The densities of states near the Fermi level in this table belong to 11 crystals of space group P-6m2 and result from calculations with LDA in FLEUR. A separate rev-vdW-DF2 relaxation fixed the crystal structures before this step. Note the difference in origin: the calculations give the other values, while the formula gives the mean atomic mass.

| crystal | DOS within 0.2 eV of the Fermi level (states/eV per atom) | mean atomic mass (u) |
|---|---|---|
| BeAg2SiC2 | 0.265 | 46.14 |
| BeHg2SiC2 | 0.371 | 77.05 |
| TaMoSe2S2 | 0.488 | 83.16 |
| TiNbS4 | 0.551 | 44.84 |
| WMoP2I2 | 0.629 | 99.26 |
| WPCl | 0.681 | 83.42 |
| TaReSe2S2 | 0.781 | 98.20 |
| NbRuSe4 | 0.799 | 84.98 |
| MoBiF | 0.810 | 107.98 |
| MoAsI | 0.930 | 99.26 |
| MoAsBr | 0.954 | 83.59 |

MoAsBr has the highest density of states near the Fermi level in the table, 0.954 states/eV per atom, and BeAg2SiC2 has the lowest, 0.265 states/eV per atom. You can see a tendency for the mean atomic mass to be higher where the density of states near the Fermi level is higher. MoAsBr and WMoP2I2 go against the tendency. The density of states near the Fermi level of MoAsBr is higher (0.954 states/eV per atom, compared with 0.629 states/eV per atom), and still its mean atomic mass is lower: 83.59 u compared with 99.26 u. Compare TiNbS4 and BeHg2SiC2 as well. Of the two, TiNbS4 shows the higher density of states near the Fermi level, 0.551 states/eV per atom against 0.371 states/eV per atom, and still its mean atomic mass of 44.84 u is lower than the 77.05 u of BeHg2SiC2.